**Point defects in crystals that contain sulfur: change in volume per atom and density of states near the Fermi level**

Below are 11 point defects in crystals that contain sulfur with their change in volume per atom and density of states near the Fermi level, calculated with rev-vdW-DF2 using VASP 6.6.1.

```
crystal,crystal structure,defect,change in volume (%),DOS within 0.4 eV of the Fermi level (states/eV per atom)
TaMo3S8,P-6m2,4.17% N,-0.45,0.190
PtSeS,P3m1,8.33% P,-0.99,0.206
TiPtSe2S2,P-3m1,"P-doped, cell of 24 atoms",-1.50,0.305
GaIn2SeS3,P3m1,"Sb-doped, cell of 28 atoms",0.95,0.363
VMoS4,P-6m2,"Al-doped, cell of 24 atoms",1.63,0.369
W2Te3S,Pm,12.5% Sb,2.66,0.378
TiMoTe2S2,P3m1,"Bi-doped, cell of 24 atoms",3.90,0.383
HfReSe2S2,P-6m2,"As-doped, +2.4% biaxial strain in the (0001) plane, cell of 24 atoms",-0.85,0.467
SnTeS,P3m1,"Bi-doped, cell of 24 atoms",2.04,0.510
NbMoSe3S,P3m1,"In-doped, cell of 36 atoms",2.07,0.562
TaWS4,P-6m2,25% Sb,5.84,0.631
```

Crystals with a higher density of states near the Fermi level tend to have a larger change in volume per atom as well. As-doped HfReSe2S2 and Al-doped VMoS4 are an exception. As-doped HfReSe2S2 has a higher density of states near the Fermi level than Al-doped VMoS4 (0.467 states/eV per atom and 0.369 states/eV per atom), but a smaller change in volume per atom (-0.85 % and 1.63 %). Of all entries, TaWS4 with 25% Sb has the highest density of states near the Fermi level (0.631 states/eV per atom) and TaMo3S8 with 4.17% N the lowest density of states near the Fermi level (0.190 states/eV per atom).